For 14 crystals of space group P3m1, we collect here the density and volume per atom as obtained from PBE calculations carried out in Quantum ESPRESSO.

| crystal | density (g/cm³) | volume per atom (Å³) |
|---|---|---|
| MgBeO2 | 2.8 | 9.62 |
| ZnAg2SiH8 | 3.0 | 14.81 |
| MgZnSeS | 3.6 | 23.32 |
| MgZnCdS3 | 3.6 | 23.06 |
| Si4Ge3C | 3.8 | 18.86 |
| AlGa2SbP2 | 4.1 | 23.76 |
| Al2GaSbAs2 | 4.2 | 25.79 |
| ScGaBN3 | 4.3 | 10.74 |
| Al2Ga2SbN3 | 4.8 | 15.44 |
| ZnCdSeS | 4.8 | 24.80 |
| Zn3CdSe4 | 5.2 | 25.02 |
| In8P3N5 | 5.8 | 19.44 |
| Zr3Hf2TaN6 | 10.6 | 11.72 |
| AgPd | 10.8 | 16.47 |

At one end of the range stands AgPd, with a density of 10.8 g/cm³, and at the other MgBeO2, with 2.8 g/cm³. Within this table, the volume per atom and the density show no clear relation to each other.

Density can be written as the mean atomic mass divided by the volume per atom. Expressing these in u and Å³ respectively, one multiplies by 1.6605 to obtain g/cm³. The 3 crystals that contain magnesium have a mean density of 3.3 g/cm³, compared with 5.6 g/cm³ for the rest.